**The distance to the site's neighbours and change in volume per atom of aluminium-doped crystals**

The table below lists the distance to the site's neighbours and change in volume per atom of 13 aluminium-doped crystals, all calculated with r2SCAN in VASP.

```
crystal     crystal structure                      defect  mean distance to neighbours (Å)  change in volume (%)
KHgAs                P6_3/mmc  Al-doped, cell of 24 atoms                            2.462                  −0.4
Mg2Zn3O5                  R3m  Al-doped, cell of 30 atoms                            1.794                   0.0
In6As5N                  P31m  Al-doped, cell of 36 atoms                            1.894                  −1.5
Ca3Rh4Sn13              Pm-3n  Al-doped, cell of 40 atoms                            3.292                  −0.4
Cr2CdSe4               spinel  Al-doped, cell of 28 atoms                            2.438                  −1.2
LuInAu2               Heusler  Al-doped, cell of 32 atoms                            2.792                  −0.9
Ir2Si3                  P-3m1  Al-doped, cell of 30 atoms                            2.548                   0.2
Pd                        fcc  Al-doped, cell of 27 atoms                            2.727                  −0.5
Si3C                     P3m1  Al-doped, cell of 32 atoms                            2.310                   5.6
SiN2                     Pa-3  Al-doped, cell of 24 atoms                            1.965                   1.9
Mg2Ge            antifluorite  Al-doped, cell of 24 atoms                            2.779                   1.7
RhO2                 P4_2/mnm  Al-doped, cell of 24 atoms                            1.898                  −1.8
GeC                       R3m  Al-doped, cell of 30 atoms                            2.002                   0.2
```

Of all the crystals in the table, Al-doped Si3C has the largest change in volume per atom at 5.6 %, while Al-doped RhO2 has the smallest change in volume per atom at −1.8 %. Knowing the change in volume per atom of a crystal here tells you little about its distance to the site's neighbours.